Calculated maximum shift of a host atom and defect formation energy of point defects in crystals that contain hafnium

In this experiment the maximum shift of a host atom and defect formation energy of 16 point defects in crystals that contain hafnium were computed with PBE, and VASP 6.6.1 was used for all runs. The table collects the results.

\begin{tabular}{lrrrr}
\hline
crystal & crystal structure & defect & max. shift of a host atom (Å) & defect formation energy (eV) \\
\hline
Zr2HfTiO8 & I-4 & O vacancy (4-fold site), cell of 23 atoms & 0.18 & 5.52 \\
HfTiO4 & P-42\_1m & Hf vacancy, cell of 23 atoms & 0.48 & 15.89 \\
ZrHfTi2O8 & I-4 & Ti vacancy (site 1 of 2), cell of 23 atoms & 0.29 & 14.67 \\
HfTaNbC3 & I4mm & Hf-on-Nb antisite, cell of 30 atoms & 0.02 & -0.92 \\
Hf3Ti2NbN6 & Amm2 & Hf vacancy (site 3 of 3), cell of 23 atoms & 0.12 & 3.35 \\
Hf2TiN3 & P-3m1 & Hf vacancy (site 1 of 2), cell of 47 atoms & 0.11 & 2.23 \\
ZrHf7C8 & P4/mmm & C vacancy (site 3 of 4), cell of 31 atoms & 0.08 & 1.45 \\
HfBe5 & P6/mmm & Be-on-Hf antisite, cell of 54 atoms & 0.24 & 1.28 \\
ZrHfCN & R3m & C vacancy, cell of 27 atoms & 0.10 & 1.77 \\
ZrHf3Nb2N6 & P3m1 & N vacancy (site 1 of 6), cell of 35 atoms & 0.09 & 3.24 \\
Hf2TiVO8 & P2/m & Hf vacancy, cell of 23 atoms & 0.23 & 12.07 \\
ZrHf2TiO8 & Cmm2 & O vacancy (site 4 of 4), cell of 23 atoms & 0.11 & 6.23 \\
Ba2HfO4 & I4/mmm & Cu interstitial, cell of 36 atoms & 0.50 & 4.41 \\
Zr2Hf3N5 & C2/m & Hf-on-Zr antisite, cell of 30 atoms & 0.05 & 0.04 \\
Zr2Hf2CN3 & R-3m & Hf-on-Zr antisite, cell of 32 atoms & 0.03 & -0.08 \\
HfTi2GeO8 & P2/m & Ge-on-Ti antisite, cell of 24 atoms & 0.07 & 4.54 \\
\hline
\end{tabular}

The defect formation energy spans from -0.92 eV for the Hf-on-Nb antisite in HfTaNbC3 to 15.89 eV for the Hf vacancy in HfTiO4. Crystals with a larger maximum shift of a host atom tend to have a higher defect formation energy as well. The tendency does not hold for the Be-on-Hf antisite in HfBe5 compared with the Ge-on-Ti antisite in HfTi2GeO8. With 0.24 Å its maximum shift of a host atom is larger than the 0.07 Å of the Ge-on-Ti antisite in HfTi2GeO8, while its defect formation energy of 1.28 eV is lower than 4.54 eV. Likewise, the maximum shift of a host atom of the Cu interstitial in Ba2HfO4 is larger than that of the Hf vacancy in Hf2TiVO8, with 0.50 Å against 0.23 Å, while the defect formation energy of the Cu interstitial in Ba2HfO4 is lower, at 4.41 eV against 12.07 eV. The defects are neutral, and their energies are for atoms exchanged with the pure elements.